Using SevenNet, the density, formation energy and mean nearest-neighbour distance of the 15 crystals that contain zinc collected in this table were computed with SevenNet-l3i5+D3(BJ). The column of mean atomic masses is derived from the formulas rather than computed.

```
crystal              mean atomic mass (u)  density (g/cm³)  formation energy (eV/atom)  mean nearest-neighbour distance (Å)
NaZnBO3 (C2/c)                         25             3.99                       −1.95                               1.6896
Mg3ZnSi2Sn2O12 (P1)                    31             4.59                       −2.29                               1.8411
ZnO (P4_2/mnm)                         41             5.32                       −1.41                               1.9572
MgZn3CdO5 (R3m)                        41             5.31                       −1.58                               1.9997
Zn3GaInO6 (R3m)                        43             5.80                       −1.45                               2.0008
MgZn3S4 (Pmc2_1)                       44             3.58                       −1.02                               2.3421
Zn8TeSeS6 (Cm)                         58             4.57                       −0.75                               2.3574
Zn2PBr (P3m1)                          60             4.28                       −0.42                               2.3763
Zn2SeS (Pmc2_1)                        60             4.75                       −0.76                               2.3657
MgZn3Se4 (Cm)                          67             4.72                       −0.79                               2.4672
Zn5TeSe2S2 (I-4m2)                     68             5.01                       −0.68                               2.4191
Zn3HgPbS5 (R3m)                        76             5.49                       −0.60                               2.4132
ZnCd3Te2Se2 (P3m1)                    102             5.63                       −0.45                               2.6563
Zn3CdTe4 (P3m1)                       102             5.69                       −0.37                               2.6702
ZnCd3Te4 (Cm)                         114             5.72                       −0.36                               2.7421
```

Moving to entries with a higher mean atomic mass, one usually finds that the formation energy is higher as well. This does not hold for Zn5TeSe2S2 compared with Zn2PBr. With a higher mean atomic mass, 68 u versus 60 u, Zn5TeSe2S2 nonetheless has a lower formation energy, −0.68 eV/atom versus −0.42 eV/atom.

At the upper end of the range of formation energy lies ZnCd3Te4 with −0.36 eV/atom, and at the lower end Mg3ZnSi2Sn2O12 with −2.29 eV/atom. A mean formation energy of −1.74 eV/atom is found for the 5 entries that contain oxygen, while the remaining entries give −0.62 eV/atom.